Below are 10 crystals that contain oxygen. Their formation energy, effective electron mass, volume per atom and band gap were calculated with PBE. The program was VASP 6.6.1.

<table>
<tr><th>crystal</th><th>formation energy (eV/atom)</th><th>electron mass (mₑ)</th><th>volume per atom (Å³)</th><th>band gap (eV)</th></tr>
<tr><td>Mg4ZnO5 (R-3m)</td><td>-2.44</td><td>0.4</td><td>9.70</td><td>3.23</td></tr>
<tr><td>AlGa2Cu3O6 (C2/m)</td><td>-1.57</td><td>0.5</td><td>11.04</td><td>1.12</td></tr>
<tr><td>ZnIn2GeO6 (R-3)</td><td>-1.47</td><td>0.2</td><td>11.62</td><td>1.15</td></tr>
<tr><td>Na2LiN3O6 (Imm2)</td><td>-0.89</td><td>4.4</td><td>12.89</td><td>2.24</td></tr>
<tr><td>Y2Ge2O7 (Fd-3m)</td><td>-2.62</td><td>0.3</td><td>11.43</td><td>2.99</td></tr>
<tr><td>ZrSi3O8 (Fmm2)</td><td>-2.90</td><td>0.7</td><td>20.89</td><td>4.83</td></tr>
<tr><td>YTaSiGeO8 (I-4m2)</td><td>-2.66</td><td>1.8</td><td>11.77</td><td>3.36</td></tr>
<tr><td>La3ScCl4O4 (I4mm)</td><td>-3.09</td><td>2.2</td><td>19.12</td><td>3.98</td></tr>
<tr><td>Ba2Ti2SO5 (Pmm2)</td><td>-2.71</td><td>0.6</td><td>15.65</td><td>1.29</td></tr>
<tr><td>CaSc2HfO6 (R32)</td><td>-3.25</td><td>0.5</td><td>12.57</td><td>2.90</td></tr>
</table>

Na2LiN3O6 has the largest effective electron mass, with 4.4 mₑ. ZnIn2GeO6 has the smallest, with 0.2 mₑ. The volume per atom and the effective electron mass tend to rise together. There may be exceptions.

Not every pair follows the trend. For ZrSi3O8, the volume per atom is 20.89 Å³ and the effective electron mass is 0.7 mₑ. For Na2LiN3O6, they are 12.89 Å³ and 4.4 mₑ. So ZrSi3O8 has the larger volume per atom but the smaller effective electron mass. ZnIn2GeO6 and Mg4ZnO5 also depart from the tendency: ZnIn2GeO6 has the larger volume per atom (11.62 Å³ against 9.70 Å³), yet its effective electron mass is smaller (0.2 mₑ against 0.4 mₑ).